Below are 11 crystals of two elements. The columns give their Fermi velocity and maximum atomic spin moment. These values come from LAK calculations in VASP. All structures had been relaxed with PBEsol before this step.

| crystal | structure | mean Fermi velocity (×10⁵ m/s) | max. spin moment of an atom (μB) |
|---|---|---|---|
| TiAu | Pmma | 3.75 | 0.885 |
| VCo2 | CdI2 type | 3.42 | 1.746 |
| CoAg | WC type | 6.23 | 2.018 |
| CoNi | CsCl type | 4.06 | 2.019 |
| CoPd | R-3m | 3.98 | 2.133 |
| CoPt | WC type | 4.38 | 2.147 |
| FeNi3 | Cmmm | 3.92 | 3.054 |
| MnCo3 | Pmmm | 3.55 | 3.307 |
| MnNi3 | Cu3Au type | 4.98 | 3.583 |
| FeO | rock salt | 3.55 | 3.696 |
| TbH2 | fluorite | 0.54 | 5.884 |

The Fermi velocity and the maximum atomic spin moment seem unrelated in this set.